### The band gaps of crystals of space group C2 from calculations

In this section we compare 18 crystals of space group C2. With LDA in GPAW, we calculate their band gaps, which the table lists. We first relax all structures with PBE and then carry out the calculations on them. The column for mean atomic mass needs no calculation, since the formula alone determines it. Calculations of this kind do not show whether all of these crystals can be made, and some of them exist only on paper.

| crystal | band gap (eV) | mean atomic mass (u) |
|---|---|---|
| LaScSi2O7 | 4.5 | 32.0 |
| HfSiO4 | 4.3 | 45.1 |
| TiSi2O6 | 4.1 | 22.2 |
| NaLiTaNbO6 | 3.8 | 40.0 |
| Si4GeSnO12 | 3.5 | 27.5 |
| Sb2AsPO8 | 3.2 | 39.8 |
| K6TaNbO16 | 2.8 | 31.9 |
| Si2SnCO8 | 2.8 | 26.2 |
| Li6TaNbO16 | 2.1 | 23.8 |
| K2Na2SiGeAs4 | 0.6 | 52.5 |
| In2CdTe2Se2 | 0.5 | 107.9 |
| Pb6Te3Se2S | 0.4 | 151.3 |
| Al2Ga2Sb3As | 0.2 | 79.2 |
| Hf2Nb4B3C2 | 0.0 | 71.4 |
| TiVSi3Ge | 0.0 | 42.6 |
| GaIn10Sn | 0.0 | 111.4 |
| Nb6AsP5 | 0.0 | 65.6 |
| Ta2NbSi3Ge3 | 0.0 | 84.1 |

Crystals with a larger band gap tend to have a lower mean atomic mass. The trend breaks for HfSiO4 and Li6TaNbO16. Although the band gap of HfSiO4 is larger (4.3 eV, compared with 2.1 eV for Li6TaNbO16), the mean atomic mass of HfSiO4 is higher (45.1 u, compared with 23.8 u). The 9 crystals that contain oxygen have a mean band gap of 3.5 eV, while the others average 0.2 eV.